### Computed entropy at 298 K and volume per atom for a set of crystals of two elements

We report the entropy at 298 K and volume per atom of 8 crystals of two elements, calculated at the PBE level with VASP 6.6.1.

| crystal | structure | entropy at 298 K (J/(K·mol of atoms)) | volume per atom (Å³) |
|---|---|---|---|
| TaC | rock salt | 22 | 11.2 |
| NaLi3 | Fm-3m | 34 | 24.4 |
| PdO | P4_2/mmc | 21 | 12.9 |
| BP | zinc blende | 10 | 11.7 |
| LiPb | CsCl type | 43 | 22.6 |
| SiGe7 | P-43m | 31 | 23.4 |
| ScSe | rock salt | 36 | 20.6 |
| PbTe | rock salt | 57 | 35.4 |

On the whole, the data show a positive tendency, with a larger volume per atom mostly found alongside a higher entropy at 298 K. One exception is LiPb relative to NaLi3. The entropy at 298 K is 43 J/(K·mol of atoms) for LiPb and 34 J/(K·mol of atoms) for NaLi3, but the volume per atom of LiPb, 22.6 Å³, is smaller than the 24.4 Å³ of NaLi3. Of the crystals considered, PbTe has the highest entropy at 298 K, at 57 J/(K·mol of atoms), whereas BP has the lowest, at 10 J/(K·mol of atoms).